**Comparing minimum optical phonon frequency, lattice parameter b and lattice parameter a across crystals of space group Cmmm that contain fluorine**

All values in the table are calculated results: the minimum optical phonon frequency, lattice parameter b and lattice parameter a of 12 crystals of space group Cmmm that contain fluorine, obtained with PBEsol in GPAW 26.7.0.

\begin{tabular}{lrrr}
\hline
crystal & min. optical phonon at Γ (cm⁻¹) & b (Å) & a (Å) \\
\hline
SrZnH2F2 & -1030.0 & 7.4282 & 7.152 \\
ZnCdH2F2 & -78.7 & 7.2988 & 5.983 \\
CaCdF4 & 30.4 & 7.2835 & 7.207 \\
CaCoF4 & 39.3 & 6.9895 & 6.867 \\
CdCoF4 & 36.2 & 6.9354 & 6.919 \\
MgZnH2F2 & -558.2 & 6.8948 & 6.394 \\
MnNiF4 & 55.5 & 6.7484 & 6.697 \\
FeNiF4 & 52.4 & 6.7451 & 6.639 \\
BeCdF4 & -387.2 & 6.7197 & 6.505 \\
ZnCoF4 & 66.5 & 6.6285 & 6.619 \\
MgZnF4 & 65.7 & 6.6205 & 6.588 \\
Mg3FeF8 & 78.6 & 6.5976 & 6.581 \\
\hline
\end{tabular}

The minimum optical phonon frequency ranges from −1030.0 cm⁻¹ for SrZnH2F2 up to 78.6 cm⁻¹ for Mg3FeF8. In general, the minimum optical phonon frequency goes down as the lattice parameter b goes up, although not in every case. One case that goes against this is CaCoF4 compared with BeCdF4. With a lattice parameter b of 6.9895 Å against 6.7197 Å, CaCoF4 has the larger lattice parameter b, but its minimum optical phonon frequency of 39.3 cm⁻¹ is higher than the −387.2 cm⁻¹ of BeCdF4. For the 3 crystals in the table that contain hydrogen, the mean minimum optical phonon frequency comes to −555.6 cm⁻¹. For all the others it is 4.2 cm⁻¹. The phonon table uses negative numbers for imaginary frequencies. Where one of these shows up, the structure is not stable in this form.